The following table gives calculated values of density, effective hole mass and volume per atom for 10 crystals that contain oxygen. All calculations used LAK and were run in VASP 6.6.1.

| crystal | density (g/cm³) | hole mass (mₑ) | volume per atom (Å³) |
|---|---|---|---|
| PbSbAsO6 (P312) | 6.6 | 0.662 | 14.0 |
| PbSb2O6 (P-31m) | 6.7 | 0.704 | 15.0 |
| TiO2 (Pbcn) | 4.2 | 1.133 | 10.5 |
| SrTiAl2O6 (R32) | 4.6 | 1.381 | 10.3 |
| HfGeO4 (Cmmm) | 7.9 | 1.703 | 11.0 |
| ZrO2 (Pca2_1) | 5.8 | 1.960 | 11.7 |
| Li2GeTeO6 (R3) | 5.4 | 2.112 | 9.5 |
| SnPbBiSbCl2O4 (Amm2) | 6.6 | 2.843 | 20.0 |
| Sr4MgCdSi4O14 (P-4) | 3.9 | 2.903 | 14.5 |
| KPH2SO3 (Cm) | 2.2 | 6.237 | 14.1 |

Within this set, the effective hole mass does not follow the volume per atom in any clear way. Split the table into the 3 crystals that contain lead and the rest. The mean volume per atom is 16.3 Å³ for the first group and 11.7 Å³ for the second. The volume per atom ranges from 9.5 Å³ for Li2GeTeO6 to 20.0 Å³ for SnPbBiSbCl2O4. PbSbAsO6 and KPH2SO3 have nearly the same volume per atom, 14.0 Å³ and 14.1 Å³, but clearly different effective hole masses: 0.662 mₑ and 6.237 mₑ.